Calculated lattice parameter c and elastic constant C13 for crystals of space group I-42m

I ran r2SCAN calculations in VASP 6.6.1 for 12 crystals of space group I-42m. The table gives their lattice parameter c and elastic constant C13.

<table>
<tr><th>crystal</th><th>c (Å)</th><th>C13 (GPa)</th></tr>
<tr><td>NbCu3S4</td><td>10.56</td><td>75</td></tr>
<tr><td>Mg2AlCuS4</td><td>10.90</td><td>61</td></tr>
<tr><td>Mg2InCuS4</td><td>11.15</td><td>57</td></tr>
<tr><td>Ga2CdSiAs4</td><td>11.19</td><td>52</td></tr>
<tr><td>Ga2CdGeAs4</td><td>11.37</td><td>49</td></tr>
<tr><td>Mg2AlCuSe4</td><td>11.48</td><td>50</td></tr>
<tr><td>HfBeAg2S4</td><td>11.68</td><td>59</td></tr>
<tr><td>Ga2CdSnAs4</td><td>11.79</td><td>47</td></tr>
<tr><td>Ga2CdPbAs4</td><td>12.02</td><td>45</td></tr>
<tr><td>In2CdSnAs4</td><td>12.12</td><td>45</td></tr>
<tr><td>BeAg2GeS4</td><td>12.30</td><td>58</td></tr>
<tr><td>In4GeSb2Te</td><td>12.97</td><td>33</td></tr>
</table>

- The highest elastic constant C13 belongs to NbCu3S4, with 75 GPa. The lowest belongs to In4GeSb2Te, with 33 GPa.
- Crystals with a higher elastic constant C13 mostly have a smaller lattice parameter c. It is a tendency, not a strict rule.
- Compare BeAg2GeS4 with Ga2CdGeAs4. BeAg2GeS4 has the higher elastic constant C13 of the two, 58 GPa against 49 GPa. Its lattice parameter c is still larger, 12.30 Å against 11.37 Å.
- Moving one element down its group, we get Ga2CdSiAs4 52 GPa, Ga2CdGeAs4 49 GPa, Ga2CdSnAs4 47 GPa, Ga2CdPbAs4 45 GPa. The elastic constant C13 is lower at each step.
- The mean elastic constant C13 is 62 GPa for the 5 crystals that contain sulfur. It is 46 GPa for all others.